Calculations with PBEsol in GPAW supply the density of states near the Fermi level and substitution energy of the 12 point defects in crystals that contain nickel shown below.

```
crystal	crystal structure	defect	DOS within 0.4 eV of the Fermi level (states/eV per atom)	substitution energy (eV)
Co2NiRuSi8	P4/mmm	Ga-doped, cell of 24 atoms	0.28	2.41
Co3NiSi8	Cmmm	Au-doped, cell of 24 atoms	0.20	2.34
Ni2Si	Pnma	Ag-doped, cell of 24 atoms	0.41	1.86
Co2NiS4	spinel	Au-doped, cell of 28 atoms	0.51	1.44
Ca2NiH4	Cmmm	Li-doped, cell of 28 atoms	0.28	0.81
In2Ni	I4/mcm	Co-doped, cell of 24 atoms	0.52	0.44
TiNiSi4	R-3m	Al-doped, cell of 24 atoms	0.31	0.35
ZnNi2O4	I4_1/a	In-doped, cell of 28 atoms	0.51	0.16
CoNiSi4	R-3m	Ir-doped, cell of 24 atoms	0.23	0.08
NiS2	Pa-3	P-doped, cell of 24 atoms	0.69	-0.23
Zr4Ni2N	Fd-3m	Sn-doped, cell of 28 atoms	0.93	-0.41
TlNi2S2	I4/mmm	Mn-doped, cell of 25 atoms	0.87	-0.50
```

The values of density of states near the Fermi level lie between 0.20 states/eV per atom, found for Au-doped Co3NiSi8, and 0.93 states/eV per atom, found for Sn-doped Zr4Ni2N. Crystals with a higher density of states near the Fermi level tend, on the whole, to have a lower substitution energy.

The tendency does not hold for Au-doped Co2NiS4 and Ir-doped CoNiSi4. With a density of states near the Fermi level of 0.51 states/eV per atom, Au-doped Co2NiS4 lies above Ir-doped CoNiSi4 at 0.23 states/eV per atom, yet the substitution energy of Au-doped Co2NiS4 is higher, with 1.44 eV against 0.08 eV. Taking separately the 5 crystals that contain silicon, one obtains a mean density of states near the Fermi level of 0.29 states/eV per atom. The remaining crystals give 0.62 states/eV per atom.

Each defect is taken to be neutral. In computing its energy, atoms are exchanged with the pure elements.